**Films that contain nitrogen and their calculated density of states near the Fermi level, surface energy and work function**

Collected here are the density of states near the Fermi level, surface energy and work function of 10 films that contain nitrogen. None of the values is taken from experiment, since each was obtained in an r2SCAN calculation with the unnamed plane-wave code.

| crystal | crystal structure | film | DOS within 0.2 eV of the Fermi level (states/eV per atom) | surface energy (J/m²) | work function (eV) |
|---|---|---|---|---|---|
| ScCu2N2Cl(11-20) | P-6m2 | 9.5 Å | 0.7 | 0.56 | 4.8 |
| Re3N(11-20) | P-6m2 | 5.6 Å | 0.5 | 3.78 | 4.6 |
| VWN2(100) | Imm2 | 9.8 Å | 0.4 | 2.78 | 4.6 |
| NbN(110) | zinc blende | 11.8 Å | 0.5 | 0.63 | 4.3 |
| Ti3CN2(10-10) | P-3m1 | 10.5 Å | 0.3 | 3.20 | 3.9 |
| TiNb2N3(010) | Cmcm | 15.3 Å | 0.4 | 2.22 | 3.7 |
| NbW2CN2(100) | C2 | 12.1 Å | 0.3 | 3.18 | 3.6 |
| ZrV2CN2(11-20) | P3m1 | 7.6 Å | 0.4 | 2.26 | 3.3 |
| Hf3CN2(110) | I4/mmm | 11.4 Å | 0.2 | 1.74 | 2.4 |
| ZrHfN2(110) | P4/mmm | 9.1 Å | 0.4 | 1.66 | 2.0 |

The work function of ScCu2N2Cl(11-20), 4.8 eV, is the largest in the set, whereas that of ZrHfN2(110), 2.0 eV, is the smallest. A general tendency emerges from the data, in that a larger work function is usually found in crystals with a higher density of states near the Fermi level. Not all crystals follow the trend, as ZrV2CN2(11-20) and Ti3CN2(10-10) show. The density of states near the Fermi level is higher for ZrV2CN2(11-20) (0.4 states/eV per atom versus 0.3 states/eV per atom), but the work function of ZrV2CN2(11-20), 3.3 eV, is smaller than that of Ti3CN2(10-10), 3.9 eV. A second departure from this tendency appears for ZrHfN2(110) and NbW2CN2(100): although ZrHfN2(110) has the higher density of states near the Fermi level (0.4 states/eV per atom against 0.3 states/eV per atom), its work function of 2.0 eV is smaller than the 3.6 eV found for NbW2CN2(100).